Listed below are 8 crystals that contain hydrogen together with their density, formation energy, mean nearest-neighbour distance and density of states near the Fermi level. These quantities were computed with rev-vdW-DF2, and the calculations were run in CP2K.

```
crystal          density (g/cm³)  formation energy (eV/atom)  mean nearest-neighbour distance (Å)  DOS within 0.2 eV of the Fermi level (states/eV per atom)
MoH (P4_2/mmc)             8.451                       0.192                                1.837                                                       0.57
ZrH (P4_2/mmc)             5.865                      -0.447                                2.044                                                       0.55
SnH (P4_2/mmc)             5.484                       0.432                                2.311                                                       0.28
TiH (P4_2/mmc)             4.106                      -0.385                                1.863                                                       0.60
SiTeH2 (P4/mmm)            4.086                       0.266                                1.968                                                       0.33
SiH2Se (P4/mmm)            3.280                       0.247                                1.871                                                       0.34
ScH2 (fluorite)            2.903                      -0.728                                2.059                                                       0.24
SiH2S (P4/mmm)             2.088                       0.150                                1.807                                                       0.24
```

Crystals with a higher density generally have a higher density of states near the Fermi level as well, although the relation is not strict. One deviation concerns ZrH and TiH. The density is higher for ZrH, at 5.865 g/cm³ against 4.106 g/cm³, but the density of states near the Fermi level of ZrH, 0.55 states/eV per atom, is lower than that of TiH, 0.60 states/eV per atom. The crystals TiH and SiTeH2 are almost equal in density (4.106 g/cm³ and 4.086 g/cm³) but distinctly different in density of states near the Fermi level (0.60 states/eV per atom and 0.33 states/eV per atom). The 3 crystals that contain silicon have a mean density of states near the Fermi level of 0.30 states/eV per atom, while the remaining crystals have a mean of 0.45 states/eV per atom.